## Results for point defects in crystals that contain scandium: maximum shift of a host atom and defect formation energy

The table lists maximum shift of a host atom and defect formation energy for 10 point defects in crystals that contain scandium, calculated with MACE-MPA-0+D3(BJ) in MACE.

| crystal | crystal structure | defect | max. shift of a host atom (Å) | defect formation energy (eV) |
|---|---|---|---|---|
| YSc2N3 | Pmmm | Y-on-Sc antisite (site 2 of 3), cell of 24 atoms | 0.07 | 0.9 |
| Sc2TaNbO8 | P2 | Sc vacancy (site 2 of 2), cell of 23 atoms | 0.23 | 14.2 |
| ScAlN2 | R-3m | Sc vacancy, +2% biaxial strain in the (0001) plane, cell of 31 atoms | 0.11 | 8.2 |
| LuScSi2O7 | C2 | Lu interstitial, cell of 34 atoms | 0.74 | 2.0 |
| Sc2AlGaO6 | R3 | Al-on-Ga antisite, cell of 40 atoms | 0.07 | −2.8 |
| Sc3InN4 | Pmmm | Sc vacancy (site 2 of 2), cell of 31 atoms | 0.12 | 8.0 |
| Sc2GaInO6 | R3 | Cu interstitial, cell of 41 atoms | 0.36 | 2.9 |
| ScAlCl6 | R3 | Al-on-Sc antisite, cell of 32 atoms | 0.17 | 2.5 |
| Sc5InN6 | C2/m | N interstitial, cell of 25 atoms | 0.59 | 3.4 |
| LaSc3N4 | Cmmm | N vacancy (next to 2 La and 4 Sc), cell of 31 atoms | 0.23 | 2.1 |

Knowing the maximum shift of a host atom of a crystal here says little about its defect formation energy. The defect formation energy spans −2.8 eV (the Al-on-Ga antisite in Sc2AlGaO6) to 14.2 eV (the Sc vacancy in Sc2TaNbO8).

Neutral defects only, with the pure elements as the source and sink of atoms.